## Computed maximum zone-centre phonon frequency without LO shift, shear modulus and Poisson's ratio for crystals that contain indium

The table below lists the maximum zone-centre phonon frequency without LO shift, shear modulus and Poisson's ratio of 11 crystals that contain indium, calculated at the PBE+D3(BJ) level with VASP. The mean atomic mass requires no calculation, as it is fixed by the chemical formula.

| crystal | max. phonon at Γ, no LO shift (cm⁻¹) | mean atomic mass (u) | shear modulus (GPa) | Poisson's ratio |
|---|---|---|---|---|
| AlInO3 (R3m) | 644.04 | 37.96 | 87.72 | 0.300 |
| In4SeS3 (P1) | 286.13 | 79.30 | 19.71 | 0.266 |
| In4SeS3 (P3m1) | 281.07 | 79.30 | 15.73 | 0.272 |
| InN (rock salt) | 276.54 | 64.41 | 103.20 | 0.248 |
| In2SeS (P-3m1) | 273.62 | 85.17 | 15.11 | 0.275 |
| In4Se3S (Pm) | 269.14 | 91.03 | 15.04 | 0.269 |
| GaInSe2 (P-3m1) | 263.70 | 85.62 | 16.01 | 0.261 |
| GaIn3Te4 (P3m1) | 236.71 | 115.57 | 14.47 | 0.251 |
| InSe (C2/m) | 211.54 | 96.90 | 18.69 | 0.263 |
| InBiTeSe2 (R3m) | 174.60 | 121.87 | 14.50 | 0.327 |
| InAgI4 (P2/m) | 151.25 | 121.71 | 8.53 | 0.290 |

Across the table, the maximum zone-centre phonon frequency without LO shift generally runs opposite to the mean atomic mass: where the mean atomic mass is higher, the maximum zone-centre phonon frequency without LO shift is usually lower. Not all pairs follow the trend. For In4SeS3 (P1), the mean atomic mass is higher than for InN (79.30 u against 64.41 u), while the maximum zone-centre phonon frequency without LO shift of In4SeS3 (P1) (286.13 cm⁻¹) is higher than that of InN (276.54 cm⁻¹). Among the crystals in the table, AlInO3 has the highest maximum zone-centre phonon frequency without LO shift (644.04 cm⁻¹), whereas InAgI4 has the lowest (151.25 cm⁻¹).